The following table holds the maximum zone-centre phonon frequency without LO shift and elastic constant C33 of 12 crystals that contain aluminium. All values come from calculations with PET-OMat-S in UPET.

```
crystal              max. phonon at Γ, no LO shift (cm⁻¹)  C33 (GPa)
AlGa5Sb6 (P31m)                                       290      94.18
NbAl10W (P312)                                        372     232.63
Al5Cu (R-3c)                                          324     102.89
Al5Bi2Sb3 (R3m)                                       309      89.72
Al2In5Sb2N5 (R3m)                                     728      73.09
Al4CuRu (P4/nmm)                                      308     143.68
AlGa5As2P4 (P3m1)                                     430     144.75
AlCo2Ir (P4/mmm)                                      314     249.39
AlGaSbN (R3m)                                         530      75.21
AlFe5Si4 (P4/mmm)                                     478     404.16
Al4NiAg3 (R3)                                         308     150.56
Al7Ni2Cu3Ru2 (P4mm)                                   396     215.12
```

For these crystals, knowing the elastic constant C33 tells us little about the maximum zone-centre phonon frequency without LO shift. The maximum zone-centre phonon frequency without LO shift is highest for Al2In5Sb2N5, at 728 cm⁻¹, and lowest for AlGa5Sb6, at 290 cm⁻¹.